## Results for point defects in crystals that contain nickel: density of states near the Fermi level, distance to the site's neighbours and change in volume per atom

We calculated the density of states near the Fermi level, distance to the site's neighbours and change in volume per atom of 8 point defects in crystals that contain nickel with r2SCAN, using the unnamed code, and collect the values below.

```
crystal   crystal structure                                             defect  DOS within 0.4 eV of the Fermi level (states/eV per atom)  mean distance to neighbours (Å)  change in volume (%)
Co3NiSi8               Cmmm                                           3.12% Ge                                                        0.2                           2.3450                  0.46
CoNi2Si6               Immm                         As-doped, cell of 36 atoms                                                        0.2                           2.3476                  1.26
NiSi                  P2_13                         Ge-doped, cell of 32 atoms                                                        0.3                           2.4526                  0.92
CoNiSi2              Pmn2_1  6.25% Sb, −1.5% biaxial strain in the (100) plane                                                        0.3                           2.5272                  2.35
HfGaNi                P-62m                         Li-doped, cell of 27 atoms                                                        0.4                           2.5854                  0.01
Al4Ni3                 C2/m                                           16.7% Pd                                                        0.2                           2.6916                  2.99
NbAl2Ni               I-4m2                                           11.1% Ta                                                        0.8                           2.7240                 -0.04
ThInNi                P-62m                                           16.7% Pt                                                        0.5                           3.0092                  1.65
```

Crystals that contain silicon (4 in the table) reach a mean density of states near the Fermi level of 0.2 states/eV per atom, compared with 0.5 states/eV per atom for the rest. The distance to the site's neighbours and the density of states near the Fermi level tend to move together. Where the distance to the site's neighbours is larger, the density of states near the Fermi level is mostly higher too. An exception appears between Al4Ni3 with 16.7% Pd (distance to the site's neighbours 2.6916 Å, density of states near the Fermi level 0.2 states/eV per atom) and Ge-doped NiSi (distance to the site's neighbours 2.4526 Å, density of states near the Fermi level 0.3 states/eV per atom). The distance to the site's neighbours is larger for Al4Ni3 with 16.7% Pd, but its density of states near the Fermi level is lower.